## Calculated values: surface energy, work function and maximum atomic spin moment of films with (100) faces

We calculated the surface energy, work function and maximum atomic spin moment of 9 films with (100) faces with PBEsol in VASP 6.6.1. The table collects the results.

```
crystal         crystal structure    film  surface energy (J/m²)  work function (eV)  max. spin moment of an atom (μB)
ZrCoNiSi2(100)              I-4m2   5.6 Å                    2.6                4.57                             0.246
CeAuSb2(100)               P4/nmm   8.8 Å                    1.0                3.97                             0.735
Ni5Pt(100)                   C2/m  18.4 Å                    2.4                5.22                             0.770
Cr2AlAs(100)                 P2_1  14.0 Å                    1.7                4.29                             1.661
Co3Cu(100)                 I4/mmm   7.0 Å                    2.5                4.81                             1.783
CsCoCuS2(100)               I-4m2   5.7 Å                    0.4                3.54                             1.949
ThMn2Ge2(100)              I4/mmm   8.0 Å                    1.9                4.13                             2.605
FeNi(100)                    C2/m  16.2 Å                    2.3                5.00                             2.756
CaMnFeAs2(100)              I-4m2   3.8 Å                    1.2                4.34                             3.007
```

ZrCoNiSi2(100) has the highest surface energy in the table (2.6 J/m²), and CsCoCuS2(100) has the lowest surface energy (0.4 J/m²). A higher surface energy mostly goes with a larger work function.

ZrCoNiSi2(100) runs against this tendency: its surface energy is higher than that of Ni5Pt(100) (2.6 J/m² vs. 2.4 J/m²), but its work function is smaller (4.57 eV vs. 5.22 eV). Averaged over the 3 crystals that contain nickel, the surface energy is 2.4 J/m². The remaining crystals average 1.4 J/m².